## Computed substitution energy and distance to the site's neighbours of selected cadmium-doped crystals that contain arsenic

For 11 cadmium-doped crystals that contain arsenic, the substitution energy and distance to the site's neighbours were calculated with PBEsol using the unnamed code, and the results are given below.

| crystal | crystal structure | defect | substitution energy (eV) | mean distance to neighbours (Å) |
|---|---|---|---|---|
| Ga4SbAs2N | Pmm2 | Cd-doped, cell of 32 atoms | -0.1 | 2.40 |
| In2AsN | R3m | Cd-doped, cell of 28 atoms | 0.3 | 2.38 |
| La2Zn2SbAsO2 | P4mm | Cd-doped, cell of 32 atoms | 0.3 | 2.84 |
| InAs | rock salt | Cd-doped, cell of 32 atoms | 0.4 | 2.83 |
| Ga3In2As5 | R3m | Cd-doped, cell of 30 atoms | 0.7 | 2.57 |
| AlGa2SbAs2 | P3m1 | Cd-doped, cell of 24 atoms | 0.8 | 2.62 |
| GaInAs2 | R3m | Cd-doped, cell of 28 atoms | 0.8 | 2.62 |
| ZnGa2SiAs4 | I-42m | Cd-doped, cell of 40 atoms | 1.1 | 2.57 |
| Al4Ga4As5P3 | Pm | Cd-doped, cell of 32 atoms | 1.2 | 2.53 |
| AlGa3As2P2 | Cm | Cd-doped, cell of 32 atoms | 1.4 | 2.55 |
| ScMnAsO | P4/nmm | Cd-doped, cell of 32 atoms | 4.9 | 2.42 |

For these crystals, knowing the distance to the site's neighbours says little about the substitution energy. The distance to the site's neighbours ranges from 2.38 Å for Cd-doped In2AsN to 2.84 Å for Cd-doped La2Zn2SbAsO2.

Each defect is neutral, and its energy is calculated for atoms exchanged with the pure elements.